# Mean nearest-neighbour distance and density of selected crystals that contain hafnium

Using VASP at the PBEsol level, the mean nearest-neighbour distance and density were obtained for 8 crystals that contain hafnium. They are listed below. The mean atomic mass needs no calculation beyond the formula itself.

```
crystal       structure  mean nearest-neighbour distance (Å)  mean atomic mass (u)  density (g/cm³)
Hf4AlGa            I422                                 2.77                   135           11.589
HfAlCu     half-Heusler                                 2.57                    90            8.568
ZrHf2CN2           Immm                                 2.27                    81           11.456
HfSi2          fluorite                                 2.68                    78            6.583
HfVB2            Pmc2_1                                 2.06                    63            9.607
ZrHf2TiO8          Amm2                                 2.00                    52            8.129
Zr3HfO8           Pm-3m                                 2.18                    48            7.456
HfTi2MoO8          C2/m                                 1.98                    42            6.236
```

The mean nearest-neighbour distance and the mean atomic mass tend to rise together. The tendency does not hold for HfSi2 and HfAlCu. Although HfSi2 has the larger mean nearest-neighbour distance of the two (2.68 Å, 2.57 Å), its mean atomic mass of 78 u is lower than the 90 u of HfAlCu. The extremes of mean nearest-neighbour distance are Hf4AlGa with 2.77 Å and HfTi2MoO8 with 1.98 Å.